# Minimum direct gap and electron affinity of films that contain barium

A table of 8 films that contain barium is given below, with the minimum direct gap and electron affinity of each. These quantities were computed with WC, and SIESTA was used for the calculations.

| crystal | crystal structure | film | minimum direct gap (eV) | electron affinity (eV) |
|---|---|---|---|---|
| BaO(001) | rock salt | 13.7 Å | 2.1 | 0.474 |
| Ba2SnO4(001) | I4/mmm | 20.2 Å | 2.4 | 1.048 |
| BaTe(110) | – | 10 Å, Ba at the surface | 2.2 | 1.682 |
| BaSrTe2(110) | – | 10 Å, Sr at the surface | 2.1 | 1.966 |
| Ba2PbSe3(001) | – | 9 Å, Ba at the surface | 1.3 | 2.369 |
| BaAgAs(11-20) | P6_3/mmc | 9.1 Å | 0.6 | 2.575 |
| BaPbTe2(110) | – | 10 Å, Pb at the surface | 0.9 | 4.508 |
| BaCdTe2(110) | – | 10 Å, Cd at the surface | 0.4 | 5.277 |

A larger electron affinity mostly goes with a smaller minimum direct gap in this table, but not in every case. An exception to this tendency is formed by BaTe(110) and BaO(001). The electron affinity of BaTe(110) is larger (1.682 eV against 0.474 eV), yet its minimum direct gap (2.2 eV) is larger than that of BaO(001) (2.1 eV). The smallest minimum direct gap in this set, 0.4 eV, belongs to BaCdTe2(110), and the largest minimum direct gap, 2.4 eV, belongs to Ba2SnO4(001).